Table of ionisation energy, minimum direct gap and surface energy for films that contain oxygen

This table collects the calculated ionisation energy, minimum direct gap and surface energy of 18 films that contain oxygen. All values come from r2SCAN calculations carried out in GPAW.

```
crystal          crystal structure    film  ionisation energy (eV)  minimum direct gap (eV)  surface energy (J/m²)
Ba2TaBiO6(010)                C2/m   9.1 Å                   4.424                    1.077                  0.911
HfO2(100)                 P4_2/nmc   5.3 Å                   4.887                    3.030                  2.026
LuInO3(10-11)                  R-3   9.2 Å                   5.273                    2.317                  1.949
ZrO2(100)                 P4_2/nmc   9.0 Å                   5.351                    3.569                  1.638
Ba2YNbO6(110)                Fm-3m  12.0 Å                   5.386                    2.919                  1.397
In2O3(0001)                   R-3c   4.9 Å                   5.681                    1.627                  1.372
Y2O3(010)                     Pccn   6.1 Å                   5.952                    3.215                  1.093
InHO2(100)                  Pmn2_1   5.0 Å                   6.301                    1.948                  1.490
SnO2(001)                    Fd-3m   8.9 Å                   6.537                    1.652                  1.046
YAlO3(11-20)                  R-3c   8.0 Å                   6.711                    4.641                  1.498
PdAs2O6(11-20)               P-31m   7.3 Å                   6.773                    0.452                  0.953
Si2N2O(010)                 Cmc2_1  11.1 Å                   6.780                    3.874                  2.250
BaMgC2O6(11-20)               R-3m   5.0 Å                   6.784                    4.705                  0.881
Al2O3(11-20)                   R3m  10.6 Å                   6.966                    4.321                  1.649
SiO2(110)                   C222_1  13.1 Å                   7.142                    2.744                  1.835
ZrHfO4(010)                     Pc  15.7 Å                   7.585                    4.237                  1.530
ZrGeO4(010)                 P2_1/c   7.0 Å                   7.737                    3.356                  1.248
SiGeO4(110)                 C222_1  14.9 Å                   8.593                    5.045                  1.120
```

In this table the minimum direct gap and the surface energy show no clear relation. For the 3 crystals that contain barium, the surface energy averages 1.063 J/m². The remaining entries average 1.513 J/m². Compare YAlO3(11-20) and BaMgC2O6(11-20): the minimum direct gap differs little (4.641 eV against 4.705 eV), while the surface energy differs markedly (1.498 J/m² against 0.881 J/m²).